The table below lists mean nearest-neighbour distance and formation energy for 9 crystals of three elements, calculated with LDA in SIESTA. The mean atomic mass requires no calculation of the kind described here. It is fixed by the formula.

```
crystal,mean atomic mass (u),mean nearest-neighbour distance (Å),formation energy (eV/atom)
Y3TlC (Pm-3m),96.6,2.61,-0.5939
SiGe2Pb (P3m1),95.1,2.49,0.2500
Ga3SbAs2 (I-4m2),80.1,2.49,-0.2342
Mn2TeSe (P-6m2),79.1,2.62,-0.0200
Ca3TeC (Pm-3m),52.0,2.65,-0.6977
Sr2AsF (P4/mmm),67.3,2.65,-2.3720
AlInSe3 (R-3c),75.7,2.54,-0.5791
Ge2SnS3 (P4/mmm),60.0,2.69,-0.5201
FeCo2Ni (P4/mmm),58.1,2.43,-0.0180
```

Of all entries, SiGe2Pb has the highest formation energy (0.2500 eV/atom) and Sr2AsF the lowest (−2.3720 eV/atom). A higher formation energy mostly goes together with a smaller mean nearest-neighbour distance in this table. Against the tendency, Mn2TeSe shows a higher formation energy than AlInSe3 (−0.0200 eV/atom against −0.5791 eV/atom) together with a larger mean nearest-neighbour distance (2.62 Å against 2.54 Å). Ge2SnS3 and Y3TlC form a further pair that does not follow the tendency. For Ge2SnS3 the formation energy is −0.5201 eV/atom and for Y3TlC it is −0.5939 eV/atom, so the formation energy of Ge2SnS3 is higher. The mean nearest-neighbour distance of Ge2SnS3, 2.69 Å, is still larger than that of Y3TlC, 2.61 Å.